Calculations with PET-OMat-S+D3(BJ) in UPET give the defect formation energy and maximum shift of a host atom of the 13 gallium vacancies collected in the table.

```
crystal	crystal structure	defect	defect formation energy (eV)	max. shift of a host atom (Å)
GaIn3Se2S2	R3m	Ga vacancy, +2.4% biaxial strain in the (0001) plane, cell of 31 atoms	2.0	1.232
GaIn3Se4	P3m1	Ga vacancy (site 2 of 2), cell of 47 atoms	1.9	1.229
Ga8Se7S	P1	Ga vacancy (site 7 of 8), cell of 31 atoms	2.2	1.207
GaSBr	Pmmn	Ga vacancy, cell of 23 atoms	3.2	1.156
Al2GaP3	Cm	Ga vacancy (site 2 of 2), cell of 23 atoms	3.6	0.839
Ga3InS4	P3m1	Ga vacancy (site 2 of 3), cell of 31 atoms	3.2	0.640
AlGa2In2P5	R3m	Ga vacancy (site 1 of 2), cell of 29 atoms	4.2	0.632
Al2GaAs3	P3m1	Ga vacancy, +1% biaxial strain in the (0001) plane, cell of 53 atoms	3.4	0.345
AlGa2As3	P3m1	Ga vacancy (site 1 of 2), cell of 23 atoms	3.2	0.307
AlGa3In4N8	P-4	Ga vacancy (site 2 of 2), cell of 31 atoms	6.9	0.291
AlGa2In3P6	P3m1	Ga vacancy (site 1 of 2), cell of 35 atoms	4.5	0.280
GaInCu2O4	P-3m1	Ga vacancy, cell of 31 atoms	6.6	0.188
Sc3Ga2InN6	P3m1	Ga vacancy (site 1 of 2), cell of 47 atoms	5.2	0.142
```

The maximum shift of a host atom ranges from 0.142 Å for the Ga vacancy in Sc3Ga2InN6 to 1.232 Å for the Ga vacancy in GaIn3Se2S2. As a rule, though not always, the crystals whose defect formation energy is higher are those whose maximum shift of a host atom is smaller. Compare the Ga vacancy in Al2GaP3 with the Ga vacancy in AlGa2As3. The defect formation energy of the Ga vacancy in Al2GaP3 is 3.6 eV, that of the Ga vacancy in AlGa2As3 3.2 eV, and yet the maximum shift of a host atom of the Ga vacancy in Al2GaP3 (0.839 Å) is larger than that of the Ga vacancy in AlGa2As3 (0.307 Å). Among the crystals listed, 3 contain selenium. Their maximum shift of a host atom averages 1.223 Å, compared with 0.482 Å for the others.